### Notes on crystals of two elements: elastic constant C11, elastic constant C44 and maximum zone-centre phonon frequency without LO shift

The table lists 9 crystals of two elements with their elastic constant C11, elastic constant C44 and maximum zone-centre phonon frequency without LO shift. All values were calculated with optB88-vdW in CP2K.

| crystal | structure | C11 (GPa) | C44 (GPa) | max. phonon at Γ, no LO shift (cm⁻¹) |
|---|---|---|---|---|
| ReO3 | ReO3 type | 633.0 | 69.42 | 709 |
| OsO3 | ReO3 type | 588.0 | 66.24 | 758 |
| SiO2 | CdI2 type | 506.4 | 5.02 | 828 |
| BP | P6_3/mmc | 398.2 | 6.80 | 965 |
| WO3 | P4/nmm | 340.6 | 58.99 | 1001 |
| NbP | I4_1md | 324.8 | 94.28 | 385 |
| NbP | WC type | 256.2 | 173.52 | 352 |
| NiSi2 | fluorite | 169.0 | 61.17 | 303 |
| HfZn | CsCl type | 142.8 | 75.00 | 157 |

At the top of the range lies WO3, with a maximum zone-centre phonon frequency without LO shift of 1001 cm⁻¹. At the bottom lies HfZn, with 157 cm⁻¹. The maximum zone-centre phonon frequency without LO shift and the elastic constant C44 tend to move in opposite directions. Where the maximum zone-centre phonon frequency without LO shift is higher, the elastic constant C44 is mostly lower. Not every pair follows this. ReO3 has a maximum zone-centre phonon frequency without LO shift of 709 cm⁻¹, and NiSi2 one of 303 cm⁻¹. The elastic constant C44 of ReO3 is higher, however, at 69.42 GPa compared with 61.17 GPa. Of the crystals listed, 4 contain oxygen. Their mean maximum zone-centre phonon frequency without LO shift is 824 cm⁻¹. The mean for the remainder is 432 cm⁻¹.